### Films with (110) faces: work function and density of states near the Fermi level

Here we look at 16 films with (110) faces. Their work function and density of states near the Fermi level were calculated with LDA, using VASP 6.6.1, and are given in the table. The geometries were relaxed first, using PBE, and then kept fixed for these calculations.

<table>
<tr><th>crystal</th><th>crystal structure</th><th>film</th><th>work function (eV)</th><th>DOS within 0.2 eV of the Fermi level (states/eV per atom)</th></tr>
<tr><td>KNaAu2(110)</td><td>P4/mmm</td><td>10.7 Å</td><td>3.16</td><td>0.23</td></tr>
<tr><td>LiAg2Ge(110)</td><td>Heusler</td><td>4.5 Å</td><td>4.18</td><td>0.34</td></tr>
<tr><td>TiC(110)</td><td>rock salt</td><td>7.7 Å</td><td>4.42</td><td>0.45</td></tr>
<tr><td>TiN(110)</td><td>rock salt</td><td>10.5 Å</td><td>3.53</td><td>0.47</td></tr>
<tr><td>TiMoSi2Ge2(110)</td><td>F222</td><td>4.2 Å</td><td>4.87</td><td>0.55</td></tr>
<tr><td>LiNi2Sn(110)</td><td>Heusler</td><td>8.5 Å</td><td>4.45</td><td>0.56</td></tr>
<tr><td>MoSiGe(110)</td><td>I4mm</td><td>9.3 Å</td><td>4.53</td><td>0.60</td></tr>
<tr><td>WMo(110)</td><td>CsCl type</td><td>17.9 Å</td><td>4.96</td><td>0.66</td></tr>
<tr><td>ScGa(110)</td><td>CsCl type</td><td>9.5 Å</td><td>3.97</td><td>0.83</td></tr>
<tr><td>W(110)</td><td>bcc</td><td>4.5 Å</td><td>4.82</td><td>0.98</td></tr>
<tr><td>TiCo2Hg(110)</td><td>Heusler</td><td>8.6 Å</td><td>4.84</td><td>0.99</td></tr>
<tr><td>HfTaSi(110)</td><td>Fmmm</td><td>6.7 Å</td><td>3.94</td><td>1.02</td></tr>
<tr><td>Ti2ZnPt(110)</td><td>P4mm</td><td>4.6 Å</td><td>4.56</td><td>1.06</td></tr>
<tr><td>AlFe3(110)</td><td>Fm-3m</td><td>6.1 Å</td><td>5.02</td><td>1.11</td></tr>
<tr><td>CuPt(110)</td><td>P4/mmm</td><td>3.9 Å</td><td>5.69</td><td>1.14</td></tr>
<tr><td>IrRu(110)</td><td>P4/mmm</td><td>5.7 Å</td><td>5.48</td><td>1.43</td></tr>
</table>

CuPt(110) comes out with the largest work function in the table, 5.69 eV, while KNaAu2(110) has the smallest, 3.16 eV. When we compare the work function with the density of states near the Fermi level, we see that a larger work function usually comes with a higher density of states near the Fermi level. This does not hold for TiMoSi2Ge2(110) and HfTaSi(110), though: the work function of TiMoSi2Ge2(110) is larger (4.87 eV compared with 3.94 eV), yet its density of states near the Fermi level is lower than that of HfTaSi(110) (0.55 states/eV per atom compared with 1.02 states/eV per atom). The same thing happens with WMo(110) and Ti2ZnPt(110). Even though WMo(110) has the larger work function, at 4.96 eV versus 4.56 eV, its density of states near the Fermi level is lower: 0.66 states/eV per atom for WMo(110) and 1.06 states/eV per atom for Ti2ZnPt(110).